### Calculated band gap and formation energy for crystals of space group P-31m that contain tellurium

This section looks at 7 crystals of space group P-31m that contain tellurium. For each of them, the band gap and formation energy were calculated with rev-vdW-DF2, using Quantum ESPRESSO.

```
crystal  band gap (eV)  formation energy (eV/atom)
AlPbTe3           0.00                       −0.14
TlGeTe3           0.00                       −0.03
ScSiTe3           0.48                       −0.68
InGeTe3           0.20                       −0.16
AlGeTe3           0.87                       −0.23
InSiTe3           0.20                       −0.19
SiBiTe3           0.63                       −0.18
```

The band gap and the formation energy tend to move in opposite directions, so a larger band gap usually comes with a lower formation energy. AlGeTe3 departs from this tendency: its band gap is larger than that of ScSiTe3 (0.87 eV against 0.48 eV), yet its formation energy is higher (−0.23 eV/atom against −0.68 eV/atom).